**Work function and density of states near the Fermi level of films that contain oxygen**

The work function and density of states near the Fermi level of 7 films that contain oxygen were calculated with PBE in VASP and are tabulated below.

| crystal | crystal structure | film | work function (eV) | DOS within 0.2 eV of the Fermi level (states/eV per atom) |
|---|---|---|---|---|
| ZrTi2O(100) | Cmmm | 7.0 Å | 3.823 | 1.263 |
| RuBiO3(11-20) | R3c | 8.7 Å | 4.586 | 0.705 |
| Ta3WO8(010) | Cmmm | 7.1 Å | 4.999 | 0.626 |
| BaAu2PbO4(010) | C2/m | 5.7 Å | 4.601 | 0.602 |
| HfWO4(100) | Cmmm | 10.2 Å | 4.729 | 0.461 |
| MgCu2O3(010) | Pmmn | 9.5 Å | 5.484 | 0.421 |
| SrNb2PbO6(100) | I-42m | 11.5 Å | 3.092 | 0.360 |

No consistent connection between work function and density of states near the Fermi level appears in the table.